### Table of minimum direct gap and electron affinity for films that contain sulfur

The table below lists the minimum direct gap and electron affinity I have calculated so far for 11 films that contain sulfur, using LDA in GPAW 26.7.0. All structures were relaxed beforehand with r2SCAN, and I kept them fixed for the calculations reported here.

```json
[
  {"crystal": "SnSeS(110)", "crystal structure": "Imma", "film": "5.3 Å", "minimum direct gap (eV)": 0.9, "electron affinity (eV)": 4.80},
  {"crystal": "MgS(001)", "crystal structure": "rock salt", "film": "7.8 Å", "minimum direct gap (eV)": 3.0, "electron affinity (eV)": 3.40},
  {"crystal": "ZnS(10-10)", "crystal structure": "wurtzite", "film": "9.8 Å", "minimum direct gap (eV)": 2.2, "electron affinity (eV)": 4.09},
  {"crystal": "Pb2SeS(100)", "crystal structure": "P4/nmm", "film": "8.6 Å", "minimum direct gap (eV)": 1.1, "electron affinity (eV)": 3.75},
  {"crystal": "Ca3SeS2(11-20)", "crystal structure": "P-6m2", "film": "6.0 Å", "minimum direct gap (eV)": 1.7, "electron affinity (eV)": 2.91},
  {"crystal": "CdHg4S5(100)", "crystal structure": "Imm2", "film": "8.3 Å", "minimum direct gap (eV)": 0.8, "electron affinity (eV)": 5.07},
  {"crystal": "TlS(100)", "crystal structure": "I4/mcm", "film": "7.7 Å", "minimum direct gap (eV)": 1.3, "electron affinity (eV)": 4.62},
  {"crystal": "NaHS(110)", "crystal structure": "P2_1/m", "film": "8.7 Å", "minimum direct gap (eV)": 3.1, "electron affinity (eV)": 2.25},
  {"crystal": "HfSnS4(110)", "crystal structure": "Imma", "film": "10.4 Å", "minimum direct gap (eV)": 1.0, "electron affinity (eV)": 5.36},
  {"crystal": "PbS(001)", "crystal structure": "rock salt", "film": "14.8 Å", "minimum direct gap (eV)": 0.7, "electron affinity (eV)": 3.90},
  {"crystal": "PbSO3(010)", "crystal structure": "P2_1/m", "film": "10.6 Å", "minimum direct gap (eV)": 2.9, "electron affinity (eV)": 3.44}
]
```

I see a general tendency for a larger electron affinity to go with a smaller minimum direct gap. The trend does not hold for HfSnS4(110) and PbS(001). Although the electron affinity of HfSnS4(110) is larger (5.36 eV compared with 3.90 eV), its minimum direct gap of 1.0 eV is larger than the 0.7 eV of PbS(001). NaHS(110) comes out with the largest minimum direct gap in the table, 3.1 eV, while the smallest minimum direct gap, 0.7 eV, belongs to PbS(001).